We calculated the volume per atom and bulk modulus of 8 crystals that contain sodium with r2SCAN, using the unnamed code. The results are listed below.

| crystal | structure | volume per atom (Å³) | bulk modulus (GPa) |
|---|---|---|---|
| NaNbO3 | cubic perovskite | 12.3 | 199.2 |
| NaMgF3 | Cmcm | 10.9 | 71.7 |
| NaAs2 | cubic Laves | 21.5 | 53.7 |
| NaSbSe2 | R-3m | 25.8 | 39.9 |
| NaCdSi | P4/nmm | 23.0 | 36.3 |
| Na2S | P6_3/mmc | 20.1 | 31.5 |
| BaNa2CdSb2 | Pmc2_1 | 31.4 | 29.4 |
| Na6BiSb | P-6m2 | 29.9 | 20.0 |

Crystals with a higher bulk modulus mostly have a smaller volume per atom. NaSbSe2 and Na2S go against this tendency. NaSbSe2 has the higher bulk modulus (39.9 GPa against 31.5 GPa), yet its volume per atom is larger: 25.8 Å³ against 20.1 Å³. BaNa2CdSb2 has the largest volume per atom in the table, 31.4 Å³, and NaMgF3 has the smallest volume per atom, 10.9 Å³. For the 3 entries that contain antimony, the mean volume per atom comes to 29.0 Å³. The other entries average 17.6 Å³.